Distance to the site's neighbours and change in volume per atom for a set of point defects in crystals that contain hydrogen

The following table gives distance to the site's neighbours and change in volume per atom for each of 15 point defects in crystals that contain hydrogen, as calculated at the PET-OMat-S level in UPET.

```
crystal    crystal structure                      defect  mean distance to neighbours (Å)  change in volume (%)
H4NF                  P6_3mc   O-doped, cell of 36 atoms                             1.16                 1.124
LiAlH4                 P-43m  Co-doped, cell of 48 atoms                             1.58                -0.768
InH2F                 P4/mmm  Ga-doped, cell of 32 atoms                             1.75                -3.110
ZnGeH6                   R-3  Li-doped, cell of 32 atoms                             1.88                -0.473
TiH2                fluorite   W-doped, cell of 48 atoms                             1.89                -0.193
Ba2CuH6                 Cmce                     4.17% O                             1.94                 1.412
ScTiH4                  R-3m  Nb-doped, cell of 24 atoms                             1.97                 0.909
NaH                rock salt  Li-doped, cell of 32 atoms                             2.27                -2.556
LiHS                    Ama2  Zn-doped, cell of 48 atoms                             2.38                -0.252
Mg2OsH6                Fm-3m  Na-doped, cell of 72 atoms                             2.41                 0.973
TiHClO                  Pmm2                      25% Te                             2.54                 6.615
CaPbH4                Pmn2_1  Na-doped, cell of 24 atoms                             2.62                 0.942
La2H5               I4_1/amd                       10% F                             2.65                 0.747
MgTlH3      cubic perovskite  Cd-doped, cell of 40 atoms                             2.89                -0.793
BaTiH2Se2               Pmm2  Cl-doped, cell of 24 atoms                             2.94                 0.226
```

No clear connection between the change in volume per atom and the distance to the site's neighbours can be seen in these data.